**Degree of spin polarisation near the Fermi level and density of crystals that contain holmium**

This memo covers 13 crystals that contain holmium. Their degree of spin polarisation near the Fermi level and density come from PBEsol calculations run in VASP 6.6.1 and are given in the table that follows.

| crystal | structure | degree of spin polarisation (%) | density (g/cm³) |
|---|---|---|---|
| HoOs2Sn2 | I4/mmm | 46.43 | 12.33 |
| HoFe2Sn2 | I4/mmm | 58.37 | 8.68 |
| HoPtBi | P4_2/mmc | 73.32 | 12.36 |
| HoIr2Sn2 | I4/mmm | 75.40 | 12.50 |
| Ho2ZnPd | P4/mmm | 82.04 | 9.83 |
| HoAuSn | half-Heusler | 86.67 | 10.76 |
| HoPtSb | half-Heusler | 89.36 | 11.47 |
| HoNiSb | half-Heusler | 90.30 | 9.31 |
| HoScSb2 | R-3m | 95.50 | 7.09 |
| HoBi | rock salt | 96.12 | 10.12 |
| HoSb | rock salt | 96.51 | 8.27 |
| HoAs | rock salt | 97.25 | 8.49 |
| HoP | rock salt | 97.28 | 7.63 |

Of the crystals listed, HoIr2Sn2 has the highest density (12.50 g/cm³) and HoScSb2 has the lowest density (7.09 g/cm³). Sorting by density and by degree of spin polarisation near the Fermi level gives broadly opposite orders, since crystals with a higher density tend to have a lower degree of spin polarisation near the Fermi level. A counterexample: HoPtSb (density 11.47 g/cm³, degree of spin polarisation near the Fermi level 89.36 %) and HoFe2Sn2 (density 8.68 g/cm³, degree of spin polarisation near the Fermi level 58.37 %). The density of HoPtSb is higher, yet its degree of spin polarisation near the Fermi level is higher. HoAs and HoScSb2 are a further exception. The density is higher for HoAs (8.49 g/cm³) than for HoScSb2 (7.09 g/cm³), but the degree of spin polarisation near the Fermi level does not follow, since 97.25 % for HoAs is higher than 95.50 % for HoScSb2. For the 4 crystals that contain tin, the mean density comes to 11.07 g/cm³. For all others it comes to 9.40 g/cm³.